Films with (11-20) faces: electron affinity, minimum direct gap and ionisation energy

I calculated the electron affinity, minimum direct gap and ionisation energy of 16 films with (11-20) faces with r2SCAN, using the unnamed plane-wave code, and collected the results in the table below. The geometries were relaxed with PBEsol in a separate step before I ran these calculations.

| crystal | crystal structure | film | electron affinity (eV) | minimum direct gap (eV) | ionisation energy (eV) |
|---|---|---|---|---|---|
| NaCoO2(11-20) | R-3m | 7.2 Å | 3.12 | 0.4 | 3.5 |
| CdSnSb2(11-20) | R3m | 9.3 Å | 4.52 | 0.4 | 4.7 |
| Ga4SbAsP2(11-20) | R3m | 6.0 Å | 4.85 | 0.5 | 5.3 |
| AlB2AsP2(11-20) | P3m1 | 6.7 Å | 4.68 | 0.8 | 5.2 |
| GeSn(11-20) | P3m1 | 8.6 Å, H-capped | 3.81 | 0.8 | 4.6 |
| Sn(11-20) | R-3 | 7.0 Å, H-capped | 3.88 | 1.0 | 4.9 |
| ZnHg4Te4Se(11-20) | R3m | 6.7 Å | 4.07 | 1.1 | 5.2 |
| GaIn2Sb3(11-20) | P3m1 | 9.0 Å | 3.87 | 1.2 | 4.8 |
| In2AsP(11-20) | R3m | 10.6 Å | 4.03 | 1.2 | 5.2 |
| ZnHgSeS(11-20) | R3m | 12.2 Å | 4.58 | 1.3 | 5.9 |
| Pb3TeSeS(11-20) | P3m1 | 8.7 Å | 3.52 | 1.4 | 4.9 |
| AlInAs2(11-20) | R3m | 10.4 Å | 4.23 | 1.5 | 5.4 |
| GaAlAs2(11-20) | R3m | 18.0 Å | 4.19 | 1.5 | 5.4 |
| Al2InAsP2(11-20) | P3m1 | 10.0 Å | 4.40 | 1.5 | 5.7 |
| Zn4Se3S(11-20) | R3m | 7.9 Å | 3.45 | 2.6 | 6.1 |
| AlBiO3(11-20) | R3c | 10.7 Å | 3.50 | 2.7 | 6.1 |

The electron affinity ranges from 3.12 eV for NaCoO2(11-20) up to 4.85 eV for Ga4SbAsP2(11-20). Knowing the electron affinity of a crystal in this table tells little about its minimum direct gap.

Of the crystals in the table, 4 contain phosphorus. Their mean electron affinity is 4.49 eV, while the others average 3.90 eV. Pb3TeSeS(11-20) and AlBiO3(11-20) have nearly the same electron affinity (3.52 eV and 3.50 eV), but clearly different minimum direct gap: 1.4 eV against 2.7 eV.